This table lists the Young's modulus, volume per atom and bulk modulus of 20 crystals of three elements, calculated with MACE-MPA-0 in MACE 0.3.16.

| crystal | structure | Young's modulus (GPa) | volume per atom (Å³) | bulk modulus (GPa) |
|---|---|---|---|---|
| Ni3Si2Ge | Pmmn | 166 | 12.1 | 163.2 |
| Ti2SN2 | Cmc2_1 | 40 | 18.5 | 20.9 |
| TiAl4W | Amm2 | 158 | 15.3 | 146.6 |
| InHO | Fddd | 125 | 12.5 | 102.8 |
| Zn4CuO5 | Imm2 | 86 | 12.4 | 122.7 |
| MnCdTe2 | C2/m | 49 | 26.7 | 46.8 |
| MnP2O6 | P-31m | 226 | 9.6 | 159.2 |
| ZrWSi2 | Pmc2_1 | 152 | 15.8 | 154.8 |
| TiVN2 | P-3m1 | 364 | 9.3 | 299.3 |
| ZnHgS2 | P-6m2 | 42 | 23.5 | 53.4 |
| Al2NiW | Heusler | 115 | 13.5 | 185.1 |
| Si3CO8 | P1 | 71 | 14.7 | 46.3 |
| Co2PdSi6 | Immm | 109 | 13.9 | 164.2 |
| VWSi4 | C2/m | 374 | 13.2 | 239.3 |
| In4GeO8 | C2/m | 104 | 14.1 | 76.4 |
| Mg6SO5 | P2/m | 184 | 10.9 | 121.0 |
| Co3Ni2Ru5 | Cmmm | 341 | 12.4 | 260.8 |
| Na3LiO2 | Ibam | 24 | 15.5 | 34.2 |
| Mg4ReN4 | P-43m | 89 | 12.7 | 87.3 |
| Li6SbAs | Amm2 | 66 | 18.0 | 33.9 |

In most cases, the crystals with a higher bulk modulus also show a higher Young's modulus. Not every pair fits. The bulk modulus of Co2PdSi6 is higher than that of Mg6SO5 (164.2 GPa against 121.0 GPa), and still the Young's modulus of Co2PdSi6 is lower (109 GPa against 184 GPa). The Young's modulus ranges from 24 GPa for Na3LiO2 up to 374 GPa for VWSi4.